# Table of mean nearest-neighbour distances for crystals that contain tin

For 17 crystals that contain tin, the table gives the mean nearest-neighbour distances as calculated with rev-vdW-DF2 using CP2K 2026.2. The mean atomic mass is derived from the formula alone.

```
crystal               mean atomic mass (u)  mean nearest-neighbour distance (Å)
Si6Ge3Sn2C (Cm)                       53.0                                 2.30
HfTaSnSe6 (P3m1)                     105.8                                 2.68
SnO2 (fluorite)                       50.2                                 2.25
SnC (Pmma)                            65.4                                 2.07
TaSnSe2S2 (Pm)                        87.0                                 2.54
YAuSn (half-Heusler)                 134.9                                 2.91
SnS2 (R-3m)                           60.9                                 2.63
TaSnSe4 (P2/m)                       102.6                                 2.64
Zr2PtSnS8 (C2/m)                      62.7                                 2.48
GeSnTeSe (Pmn2_1)                     99.5                                 2.78
Pt2SnSb2Te6 (R3m)                    138.0                                 2.95
GeSnS4 (I4_1/a)                       53.3                                 2.30
Hf3SnS8 (P-4m2)                       75.9                                 2.52
ZrSnTe (P4/nmm)                      112.5                                 3.03
ZnSnAsP (Cc)                          72.5                                 2.46
LaRhSn3 (I4mm)                       119.6                                 2.78
ZrTi2SnS8 (P2)                        46.8                                 2.47
```

The mean nearest-neighbour distance ranges from 2.07 Å for SnC to 3.03 Å for ZrSnTe. The mean nearest-neighbour distance and the mean atomic mass mostly rise together across the table.

ZrTi2SnS8 runs against this: its mean nearest-neighbour distance is larger than that of SnC (2.47 Å against 2.07 Å), yet its mean atomic mass is lower (46.8 u against 65.4 u). With almost equal mean nearest-neighbour distance, 2.63 Å for SnS2 and 2.64 Å for TaSnSe4, the two differ clearly in mean atomic mass: 60.9 u against 102.6 u.